### Distance to the site's neighbours, change in volume per atom and density of states near the Fermi level, silicon-doped crystals

The table lists distance to the site's neighbours, change in volume per atom and density of states near the Fermi level for 16 silicon-doped crystals. All values are calculated with r2SCAN in VASP.

\begin{tabular}{lrrrrr}
\hline
crystal & crystal structure & defect & mean distance to neighbours (Å) & change in volume (\%) & DOS within 0.4 eV of the Fermi level (states/eV per atom) \\
\hline
AlB2 & P6/mmm & Si-doped, cell of 24 atoms & 2.3972 & 0.8 & 0.12 \\
Ge2Sn & P3m1 & Si-doped, cell of 24 atoms & 2.5883 & -0.5 & 0.05 \\
Al4NiCu & P3m1 & Si-doped, cell of 24 atoms & 2.3725 & -0.8 & 0.34 \\
Al2Rh & antifluorite & Si-doped, cell of 24 atoms & 2.4266 & -0.7 & 0.40 \\
Li2GaIr & F-43m & Si-doped, cell of 32 atoms & 2.5008 & -0.6 & 0.29 \\
Al3Cu2 & I4/mmm & Si-doped, cell of 25 atoms & 2.7487 & -0.5 & 0.31 \\
Sc2Al & P6\_3/mmc & Si-doped, cell of 36 atoms & 3.0491 & -0.9 & 1.04 \\
Al & fcc & Si-doped, cell of 27 atoms & 2.8105 & -0.5 & 0.40 \\
Zr2Ir & I4/mcm & Si-doped, cell of 24 atoms & 2.8006 & -1.3 & 1.08 \\
Hf2Ti2CN3 & P4/mmm & Si-doped, cell of 32 atoms & 2.3777 & 3.4 & 0.37 \\
In3AsP2 & I4/mmm & Si-doped, cell of 30 atoms & 2.5565 & -0.3 & 0.39 \\
Al4SbAs2N & Pmm2 & Si-doped, cell of 32 atoms & 2.3770 & 0.0 & 0.11 \\
Ge5Sn3 & R3 & Si-doped, cell of 32 atoms & 2.4949 & -0.5 & 0.29 \\
AlPt3 & I4/mcm & Si-doped, cell of 32 atoms & 2.7491 & 0.0 & 0.47 \\
ScAl2 & cubic Laves & Si-doped, cell of 24 atoms & 2.6561 & -1.1 & 0.46 \\
Nb3Al & Pm-3n & Si-doped, cell of 32 atoms & 2.8356 & -0.6 & 1.14 \\
\hline
\end{tabular}

Si-doped Nb3Al tops the table in density of states near the Fermi level with 1.14 states/eV per atom, and Si-doped Ge2Sn comes last with 0.05 states/eV per atom. Density of states near the Fermi level and distance to the site's neighbours tend to rise together in this table.

Si-doped Al4NiCu and Si-doped Ge2Sn go against this. Si-doped Al4NiCu has the higher density of states near the Fermi level (0.34 states/eV per atom against 0.05 states/eV per atom) but a smaller distance to the site's neighbours (2.3725 Å against 2.5883 Å). The tendency also fails for Si-doped Al2Rh and Si-doped Al3Cu2: with a higher density of states near the Fermi level than Si-doped Al3Cu2 (0.40 states/eV per atom against 0.31 states/eV per atom), Si-doped Al2Rh still has a smaller distance to the site's neighbours (2.4266 Å against 2.7487 Å).